### Films with (11-20) faces: ionisation energy and electron affinity

The table lists ionisation energy and electron affinity for 11 films with (11-20) faces, all calculated with PBEsol in SIESTA 5.4.2. The crystal structures were relaxed beforehand with another method, r2SCAN.

| crystal | crystal structure | film | ionisation energy (eV) | electron affinity (eV) |
|---|---|---|---|---|
| NaBiO3(11-20) | R-3 | 8.4 Å | 6.624 | 5.773 |
| Zr2HfS6(11-20) | P-3m1 | 7.0 Å | 5.799 | 4.761 |
| Ga3AlAs4(11-20) | P3m1 | 4.0 Å | 5.525 | 3.637 |
| MgPbSeS(11-20) | P-6m2 | 9.9 Å | 5.156 | 4.086 |
| B2PN(11-20) | R3m | 8.7 Å | 4.851 | 4.649 |
| Al2SbP(11-20) | P3m1 | 10.2 Å | 4.823 | 3.831 |
| CsLuS2(11-20) | R-3m | 4.0 Å | 4.767 | 1.892 |
| AlBSbN(11-20) | P3m1 | 5.1 Å | 4.474 | 4.416 |
| ScInN2(11-20) | P3m1 | 7.1 Å | 4.388 | 2.979 |
| ScGaN2(11-20) | P3m1 | 8.4 Å | 4.162 | 2.300 |
| SrAlSnH(11-20) | P3m1 | 6.7 Å | 3.725 | 3.614 |

Crystals with a larger electron affinity mostly have a higher ionisation energy as well, though not without exceptions. Compare AlBSbN(11-20) with Ga3AlAs4(11-20): AlBSbN(11-20) has the larger electron affinity, 4.416 eV against 3.637 eV, and still its ionisation energy (4.474 eV) is lower than that of Ga3AlAs4(11-20) (5.525 eV).

Comparing SrAlSnH(11-20) with CsLuS2(11-20) gives a further exception: the electron affinity is larger for SrAlSnH(11-20) (3.614 eV) than for CsLuS2(11-20) (1.892 eV), but the ionisation energy is lower for SrAlSnH(11-20) (3.725 eV) than for CsLuS2(11-20) (4.767 eV). NaBiO3(11-20) shows the highest ionisation energy here (6.624 eV), SrAlSnH(11-20) the lowest (3.725 eV).